Table of net spin moment per atom and density of states near the Fermi level for crystals of space group P-6m2

The table lists the net spin moment per atom and density of states near the Fermi level of 6 crystals of space group P-6m2, calculated with PBEsol in SIESTA. All calculations use structures relaxed earlier with LDA. Mean atomic masses are taken from the formula and were not calculated.

| crystal | mean atomic mass (u) | net moment per atom (μB) | DOS within 0.2 eV of the Fermi level (states/eV per atom) |
|---|---|---|---|
| MnPd3B2C2 | 52 | 0.21 | 0.35 |
| TiIn2CoO6 | 43 | 0.12 | 0.34 |
| TiIn2FeO6 | 43 | 0.46 | 0.29 |
| TiMnIn2O6 | 43 | 0.36 | 0.33 |
| TiCrIn2O6 | 43 | 0.32 | 0.24 |
| MnNi3B2C2 | 35 | 0.12 | 0.57 |

As a rule, a higher density of states near the Fermi level goes with a smaller net spin moment per atom in this table. One exception: MnPd3B2C2 has a higher density of states near the Fermi level than TiIn2CoO6 (0.35 states/eV per atom against 0.34 states/eV per atom), while its net spin moment per atom is larger (0.21 μB against 0.12 μB).